## A table of crystals of 5 elements with formation energy and density

The table below has 8 crystals of 5 elements in it. The columns are formation energy and density. None of it is measured. It all comes from MACE-MPA-0+D3(BJ) runs in MACE 0.3.16.

```
crystal                formation energy (eV/atom)  density (g/cm³)
Ba2Sr2Zr3HfO12 (P-1)                        -3.51              6.2
CsLaZrHfO6 (Cm)                             -3.39              7.2
CsLaZrHfO6 (Amm2)                           -3.39              7.2
BaSrZrSnO6 (Pmmm)                           -2.96              6.1
SrLi2TaNbO7 (P4/mmm)                        -2.91              5.6
ScAlGaInO6 (Cm)                             -2.60              5.0
BaNaZrBiO6 (P4_2/mmc)                       -2.38              6.2
YAl2Ga2InN6 (P1)                            -1.00              5.3
```

The formation energy runs from -3.51 eV/atom for Ba2Sr2Zr3HfO12 up to -1.00 eV/atom for YAl2Ga2InN6. Put the density next to the formation energy. Mostly, when one goes up, the other goes down. But look at BaNaZrBiO6 and SrLi2TaNbO7. BaNaZrBiO6 has the higher density, 6.2 g/cm³ against 5.6 g/cm³. Yet its formation energy is higher: -2.38 eV/atom against -2.91 eV/atom. Now group them. Crystals that contain hafnium: 3 of them, mean formation energy -3.43 eV/atom. All the others: mean formation energy -2.37 eV/atom.